Below are 15 crystals of space group P3m1. Their formation energy and density come from calculations with PBEsol, run in VASP. One column needs no calculation at all. The mean atomic mass comes straight from the chemical formula.

```
crystal     formation energy (eV/atom)  mean atomic mass (u)  density (g/cm³)
Si4Sn5Pb7                         0.34                134.77            6.771
AuAsTe2                           0.13                131.77            7.165
NiPtIr2                           0.07                159.55           19.507
MnFeNi                            0.01                 56.49            9.220
BaCaY2Mg8                        -0.06                 45.81            2.775
WMoSiGe                          -0.12                 95.13           10.467
InAgAu4Sn6                       -0.12                143.57           10.160
ZnCdSnTe3                        -0.20                113.22            5.385
Li2Ga2SnAs                       -0.28                 57.83            5.045
Al4Co3Ni4                        -0.34                 47.23            6.684
CoNiMoSi6                        -0.36                 42.45            5.166
MgZnCd2Te4                       -0.47                103.11            5.270
Al3In5N8                         -0.48                 47.94            5.873
Al3CoNiCu                        -0.50                 43.69            6.077
Mg4HfGeO8                        -2.65                 34.02            4.886
```

For the density, the two ends of the range are NiPtIr2 and BaCaY2Mg8. NiPtIr2 sits at the top with 19.507 g/cm³, and BaCaY2Mg8 sits at the bottom with 2.775 g/cm³. Most crystals with a higher density also have a higher mean atomic mass. This is a tendency, not a strict rule. Not every pair fits. Compare Al3CoNiCu (density 6.077 g/cm³, mean atomic mass 43.69 u) with Li2Ga2SnAs (density 5.045 g/cm³, mean atomic mass 57.83 u). The density is higher for Al3CoNiCu, and yet the mean atomic mass is lower. Compare Li2Ga2SnAs with Al3CoNiCu. The atoms of Li2Ga2SnAs are heavier, but they also occupy more space: 19.03 Å³ against 11.94 Å³. Since density is the mean atomic mass over the volume per atom, Li2Ga2SnAs ends up less dense. Another exception is MnFeNi compared with ZnCdSnTe3. MnFeNi has the higher density, 9.220 g/cm³ against 5.385 g/cm³. Yet its mean atomic mass is lower, 56.49 u compared with 113.22 u. The heavier atoms of ZnCdSnTe3 would, on their own, raise its density. Its volume per atom, however, is 34.91 Å³, while that of MnFeNi is 10.17 Å³. Density is mass divided by volume, so the larger volume makes ZnCdSnTe3 the less dense of the two. Compare Si4Sn5Pb7 with Al4Co3Ni4. With a density of 6.771 g/cm³ and 6.684 g/cm³, the two are close. With a mean atomic mass of 134.77 u and 47.23 u, they are not. Of the crystals in the table, 3 contain magnesium. These have a mean density of 4.310 g/cm³. The other crystals have a mean of 8.127 g/cm³.